Here are the elastic constant C11, net spin moment per atom and minimum optical phonon frequency I calculated for 14 crystals that contain iron, using PBEsol as implemented in VASP.

| crystal | structure | C11 (GPa) | net moment per atom (μB) | min. optical phonon at Γ (cm⁻¹) |
|---|---|---|---|---|
| FeCoO2 | P4/mmm | 223 | 1.732 | -145.8 |
| Sr2YFeO6 | Fm-3m | 281 | 0.300 | -131.3 |
| Sr2LuFeO6 | Fm-3m | 292 | 0.300 | -122.2 |
| AlFe3Si | Pm-3m | 344 | 0.966 | -108.2 |
| NaFe2Sb2 | I4/mmm | 65 | 0.818 | 79.8 |
| Fe3Sb | Cu3Au type | 159 | 1.739 | 108.4 |
| Fe2TeSe | P-6m2 | 136 | 0.842 | 122.5 |
| Fe6CoPt | P4/mmm | 356 | 2.259 | 130.8 |
| GaFe3C | Pm-3m | 499 | 0.614 | 154.9 |
| Fe3Ge | Cu3Au type | 260 | 1.566 | 172.2 |
| ScFe2 | cubic Laves | 230 | 0.835 | 194.7 |
| ZnFe3 | Cu3Au type | 162 | 1.706 | 201.5 |
| AlFe2Mo | Heusler | 292 | 0.196 | 203.7 |
| MnFeCo | I4mm | 232 | 1.970 | 237.8 |

Sorting the table by net spin moment per atom does not bring the elastic constant C11 into any recognisable order. No crystal in the table has an elastic constant C11 above that of GaFe3C, which is 499 GPa, or below that of NaFe2Sb2, which is 65 GPa. Negative values in the phonon table are imaginary frequencies rather than real ones. Wherever they turn up, the structure cannot be stable in this form.